Results: mean nearest-neighbour distance and density of crystals of space group P-3m1 that contain tin

The table below lists the mean nearest-neighbour distance and density of 7 crystals of space group P-3m1 that contain tin, as calculated with TPSS in VASP.

| crystal | mean nearest-neighbour distance (Å) | density (g/cm³) |
|---|---|---|
| CaSn2Sb2 | 3.10 | 5.37 |
| In4Au3Sn2 | 2.87 | 9.67 |
| InPdSn2 | 2.77 | 7.86 |
| LiAuSn2 | 2.76 | 8.09 |
| Ge3Sn | 2.53 | 5.24 |
| Si2Sn | 2.46 | 4.00 |
| Li2SnN2 | 2.11 | 5.23 |

Of the crystals listed, In4Au3Sn2 has the highest density, 9.67 g/cm³, and Si2Sn has the lowest density, 4.00 g/cm³. In general, the density is higher where the mean nearest-neighbour distance is larger. A counterexample is CaSn2Sb2, whose mean nearest-neighbour distance (3.10 Å) is larger than that of LiAuSn2 (2.76 Å) but whose density (5.37 g/cm³) is lower than the value for LiAuSn2 (8.09 g/cm³).